For 10 antimony-doped crystals that contain carbon, distance to the site's neighbours and change in volume per atom were calculated with MACE-MPA-0 in MACE 0.3.16. The table sums up what came out.

\begin{tabular}{lrrrr}
\hline
crystal & crystal structure & defect & mean distance to neighbours (Å) & change in volume (\%) \\
\hline
Ca3VAs2C & P-6m2 & Sb-doped, cell of 28 atoms & 2.76 & 6.46 \\
Si2Ge3C & P3m1 & Sb-doped, cell of 24 atoms & 2.58 & 2.97 \\
SiGe3C4 & P-43m & Sb-doped, cell of 32 atoms & 2.15 & 2.80 \\
Si4Ge3C & Amm2 & Sb-doped, cell of 32 atoms & 2.55 & 2.67 \\
Nb2CN & R-3m & Sb-doped, cell of 28 atoms & 2.38 & 2.18 \\
Si4GeC3 & Amm2 & Sb-doped, cell of 32 atoms & 2.45 & 2.10 \\
Ge3C & P3m1 & Sb-doped, cell of 36 atoms & 2.58 & 1.65 \\
Si3SnC4 & P3m1 & Sb-doped, −1.5\% biaxial strain in the (0001) plane, cell of 32 atoms & 2.17 & 0.54 \\
SnGeSiC & R3m & Sb-doped, cell of 28 atoms & 2.31 & 0.09 \\
Ti2SnC & P6\_3/mmc & Sb-doped, +1.6\% biaxial strain in the (0001) plane, cell of 32 atoms & 3.08 & -0.26 \\
\hline
\end{tabular}

For change in volume per atom, the range runs from −0.26 % for Sb-doped Ti2SnC up to 6.46 % for Sb-doped Ca3VAs2C. There is no obvious pattern connecting distance to the site's neighbours with change in volume per atom in the table.